Using VASP and PBEsol, we calculated the defect formation energy, maximum shift of a host atom and outward shift of the neighbours for 17 point defects in crystals that contain antimony, and the table shows the results.

```
crystal       crystal structure                                                       defect  defect formation energy (eV)  max. shift of a host atom (Å)  mean outward shift of neighbours (Å)
Bi3SbTe6                      –     Te-on-Bi antisite (site 3 of 3), sheet, cell of 20 atoms                         1.204                            0.4                                 0.017
BSb                 zinc blende                                 Sb vacancy, cell of 31 atoms                         6.249                            0.1                                 0.131
Al3In2SbAs4                 R3m         In vacancy (next to 3 As and 1 Sb), cell of 29 atoms                         2.951                            0.5                                -0.405
Ga3SbAsP                   P3m1                                 As vacancy, cell of 23 atoms                         2.437                            1.7                                -0.498
AlGa2InSb4                   Cm                          Ga-on-Al antisite, cell of 32 atoms                        -0.022                            0.0                                -0.016
Al2SbAs                    C222                   Al vacancy (site 1 of 2), cell of 23 atoms                         2.848                            0.6                                -0.252
SnSb                  rock salt                                 Sn vacancy, cell of 31 atoms                         1.261                            0.0                                -0.013
Al3Ga2Sb2As3                R3m           Al-on-Sb antisite (next to 4 Ga), cell of 30 atoms                         1.427                            0.2                                -0.125
GaInSbAs                   Pmm2                                 Ga vacancy, cell of 31 atoms                         2.244                            0.5                                -0.347
AlGaSbP                     R3m                           Al-on-P antisite, cell of 28 atoms                         1.995                            0.1                                 0.068
In2SbP                      R3m                           P-on-Sb antisite, cell of 28 atoms                        -0.397                            0.2                                -0.199
AlGa3Sb4                   Amm2         Sb vacancy (next to 2 Al and 2 Ga), cell of 31 atoms                         2.978                            0.7                                -0.558
GeSb2Se4                   R-3m  Ge-on-Se antisite (next to 3 Ge and 3 Se), cell of 28 atoms                         0.149                            0.3                                -0.112
Al2GaInSb4                 Pmm2         Sb vacancy (next to 2 Al and 2 In), cell of 31 atoms                         2.533                            0.7                                -0.293
NiCuSb2                   P-3m1                          Cu-on-Ni antisite, cell of 36 atoms                         0.775                            0.1                                 0.036
AlGaIn2Sb4                P-4m2                          In-on-Ga antisite, cell of 32 atoms                         0.065                            0.1                                 0.123
Ga4SbAsP2                   I-4             Sb-on-P antisite (site 2 of 2), cell of 32 atoms                         0.779                            0.2                                 0.190
```

The Sb-on-P antisite in Ga4SbAsP2 has the largest outward shift of the neighbours in the table, at 0.190 Å, and the Sb vacancy in AlGa3Sb4 the smallest, at -0.558 Å. Here outward shift of the neighbours and maximum shift of a host atom pull in opposite directions. Where the outward shift of the neighbours is larger, the maximum shift of a host atom is usually smaller. The trend does not hold for the Sb-on-P antisite in Ga4SbAsP2 and the Ga-on-Al antisite in AlGa2InSb4. With 0.190 Å against -0.016 Å, the Sb-on-P antisite in Ga4SbAsP2 is the one whose outward shift of the neighbours is larger, but its maximum shift of a host atom is larger (0.2 Å against 0.0 Å).

The defects here are neutral, and their energies refer to atoms exchanged with the pure elements.